VASP calculations with SCAN supplied the minimum direct gap, ionisation energy and electron affinity of the 9 films with (001) faces tabulated below. The crystal structures had been relaxed with PBEsol before these calculations.

```json
[
  {"crystal": "NaF(001)", "crystal structure": "rock salt", "film": "11.6 Å", "minimum direct gap (eV)": 6.6, "ionisation energy (eV)": 7.230, "electron affinity (eV)": 0.65},
  {"crystal": "NaCl(001)", "crystal structure": "rock salt", "film": "11.2 Å", "minimum direct gap (eV)": 5.9, "ionisation energy (eV)": 7.071, "electron affinity (eV)": 1.16},
  {"crystal": "KI(001)", "crystal structure": "rock salt", "film": "7.0 Å", "minimum direct gap (eV)": 4.8, "ionisation energy (eV)": 6.044, "electron affinity (eV)": 1.27},
  {"crystal": "YNbO4(001)", "crystal structure": "P2/c", "film": "5.3 Å", "minimum direct gap (eV)": 4.6, "ionisation energy (eV)": 7.579, "electron affinity (eV)": 3.00},
  {"crystal": "ZrO2(001)", "crystal structure": "I4_1/amd", "film": "10.7 Å", "minimum direct gap (eV)": 3.8, "ionisation energy (eV)": 6.192, "electron affinity (eV)": 2.50},
  {"crystal": "PbTe(001)", "crystal structure": "rock salt", "film": "12.9 Å", "minimum direct gap (eV)": 1.2, "ionisation energy (eV)": 4.645, "electron affinity (eV)": 3.49},
  {"crystal": "Sc3Al2N5(001)", "crystal structure": "Immm", "film": "22.8 Å", "minimum direct gap (eV)": 0.9, "ionisation energy (eV)": 3.183, "electron affinity (eV)": 2.27},
  {"crystal": "PbSe(001)", "crystal structure": "rock salt", "film": "15.3 Å", "minimum direct gap (eV)": 0.9, "ionisation energy (eV)": 4.554, "electron affinity (eV)": 3.71},
  {"crystal": "SnTe(001)", "crystal structure": "rock salt", "film": "15.7 Å", "minimum direct gap (eV)": 0.2, "ionisation energy (eV)": 4.045, "electron affinity (eV)": 3.84}
]
```

Of the crystals listed, YNbO4(001) has the highest ionisation energy, 7.579 eV, and Sc3Al2N5(001) the lowest, 3.183 eV. Crystals with a larger minimum direct gap tend to have a higher ionisation energy as well. Compared with YNbO4(001), NaCl(001) has a larger minimum direct gap, 5.9 eV against 4.6 eV. Even so, its ionisation energy of 7.071 eV is lower than that of YNbO4(001), 7.579 eV.